This table gives calculated volume per atom, density and band gap for 18 crystals that contain yttrium. All values come from PW91 calculations that we run in VASP.

```json
[
  {"crystal": "YAg2AuCl6", "structure": "Fm-3m", "volume per atom (Å³)": 29.2, "density (g/cm³)": 4.1, "band gap (eV)": 0.0},
  {"crystal": "YCd3", "structure": "Fm-3m", "volume per atom (Å³)": 23.2, "density (g/cm³)": 7.6, "band gap (eV)": 0.0},
  {"crystal": "YZnAu", "structure": "I4mm", "volume per atom (Å³)": 20.9, "density (g/cm³)": 9.3, "band gap (eV)": 0.0},
  {"crystal": "YAl3", "structure": "Fm-3m", "volume per atom (Å³)": 20.3, "density (g/cm³)": 3.5, "band gap (eV)": 0.0},
  {"crystal": "Y2Zn2AuPt", "structure": "P4mm", "volume per atom (Å³)": 20.2, "density (g/cm³)": 9.6, "band gap (eV)": 0.0},
  {"crystal": "YZnPt", "structure": "I4mm", "volume per atom (Å³)": 19.6, "density (g/cm³)": 9.9, "band gap (eV)": 0.0},
  {"crystal": "YHSe", "structure": "P-6m2", "volume per atom (Å³)": 16.7, "density (g/cm³)": 5.6, "band gap (eV)": 1.6},
  {"crystal": "YRe2GeC", "structure": "Cmcm", "volume per atom (Å³)": 16.4, "density (g/cm³)": 11.1, "band gap (eV)": 0.0},
  {"crystal": "Y2Re4SiGeC2", "structure": "Amm2", "volume per atom (Å³)": 16.1, "density (g/cm³)": 10.8, "band gap (eV)": 0.0},
  {"crystal": "YRe2SiC", "structure": "Cmcm", "volume per atom (Å³)": 15.8, "density (g/cm³)": 10.5, "band gap (eV)": 0.0},
  {"crystal": "SrY2TiO6", "structure": "R32", "volume per atom (Å³)": 15.1, "density (g/cm³)": 4.5, "band gap (eV)": 2.1},
  {"crystal": "Y2TiGeO6", "structure": "R32", "volume per atom (Å³)": 14.6, "density (g/cm³)": 4.5, "band gap (eV)": 0.8},
  {"crystal": "YAl2InN4", "structure": "P-42m", "volume per atom (Å³)": 13.6, "density (g/cm³)": 4.8, "band gap (eV)": 1.3},
  {"crystal": "YVO4", "structure": "I4_1/amd", "volume per atom (Å³)": 13.6, "density (g/cm³)": 4.1, "band gap (eV)": 2.8},
  {"crystal": "LaYSc2O6", "structure": "P4/mmm", "volume per atom (Å³)": 13.2, "density (g/cm³)": 5.2, "band gap (eV)": 2.6},
  {"crystal": "YAlGa2N4", "structure": "Pm", "volume per atom (Å³)": 13.0, "density (g/cm³)": 5.0, "band gap (eV)": 1.7},
  {"crystal": "YTaO4", "structure": "P-4m2", "volume per atom (Å³)": 11.7, "density (g/cm³)": 7.9, "band gap (eV)": 2.4},
  {"crystal": "YScAl2N4", "structure": "Pmm2", "volume per atom (Å³)": 10.9, "density (g/cm³)": 4.6, "band gap (eV)": 0.8}
]
```

Of all the crystals here, YAg2AuCl6 shows the largest volume per atom, at 29.2 Å³, while YScAl2N4 shows the smallest volume per atom, at 10.9 Å³. The volume per atom and the band gap mostly move in opposite directions: a larger volume per atom usually comes with a smaller band gap. Compared with YScAl2N4, SrY2TiO6 goes against the trend. It has a larger volume per atom, 15.1 Å³ instead of 10.9 Å³, and still its band gap of 2.1 eV is larger than the 0.8 eV of YScAl2N4. We find a further exception in YHSe and YRe2SiC. Although YHSe has the larger volume per atom (16.7 Å³ for YHSe, 15.8 Å³ for YRe2SiC), its band gap of 1.6 eV is larger than the 0.0 eV of YRe2SiC. The volume per atom is almost the same for YHSe (16.7 Å³) and YRe2GeC (16.4 Å³). Their band gaps, 1.6 eV and 0.0 eV, are clearly different. Compared with measurements, band gaps from PW91 usually come out smaller.